**Sheets that contain vanadium: mean nearest-neighbour distance and maximum atomic spin moment**

Table 1 lists the mean nearest-neighbour distance and maximum atomic spin moment of 9 sheets that contain vanadium, calculated at the PBE+D3(BJ) level with VASP 6.6.1.

```
crystal                             form  mean nearest-neighbour distance (Å)  max. spin moment of an atom (μB)
NbVS4                       single layer                                2.393                              0.99
VMoTeS3                         2 layers                                2.409                              0.41
HfVTe2Se2                   single layer                                2.622                              1.46
VTe2       parallel, Te over a deeper Te                                2.676                              0.67
VSn2S6                          2 layers                                2.451                              1.04
VS2         turned 180°, S over a hollow                                2.341                              0.79
VClO                            2 layers                                2.082                              1.88
TaVTe4                          2 layers                                2.723                              1.33
VAsBr               parallel, As over Br                                2.509                              0.78
```

Of all entries, TaVTe4 has the largest mean nearest-neighbour distance (2.723 Å) and VClO the smallest (2.082 Å). No clear relation between maximum atomic spin moment and mean nearest-neighbour distance is apparent in this table.